## Calculated electron affinity, ionisation energy and band gap of films with (110) faces

For 9 films with (110) faces, we report the electron affinity, ionisation energy and band gap as obtained from calculations with HSE06, run in VASP. Structural relaxation was done in a separate, earlier step with r2SCAN, and the values here were computed on the resulting structures.

```
crystal,crystal structure,film,electron affinity (eV),ionisation energy (eV),band gap (eV)
CuSi2N3(110),Cmc2_1,4.7 Å,2.19,6.4,4.249
GaCuSe2(110),I-42d,5.9 Å,4.47,6.0,1.578
HgS(110),zinc blende,10.4 Å,4.76,6.1,1.338
Mg2Si(110),antifluorite,9.0 Å,3.12,4.1,1.000
MgZnO2(110),P4/mmm,17.0 Å,2.51,5.5,2.978
ScAsO4(110),I4_1/amd,7.1 Å,3.79,9.0,5.216
ZnO(110),rock salt,9.0 Å,4.60,6.1,1.545
In2SbAs(110),I-42d,11.2 Å,3.86,5.0,1.183
AlN(110),zinc blende,12.4 Å,2.50,6.5,3.993
```

Across the table, crystals with a larger band gap tend to have a higher ionisation energy as well, although the trend is not strict. One departure from this trend is MgZnO2(110): its band gap of 2.978 eV is larger than that of HgS(110) (1.338 eV), yet its ionisation energy, 5.5 eV, is lower than the 6.1 eV of HgS(110). Of all entries, ScAsO4(110) has the largest band gap, at 5.216 eV, while Mg2Si(110) has the smallest band gap, at 1.000 eV.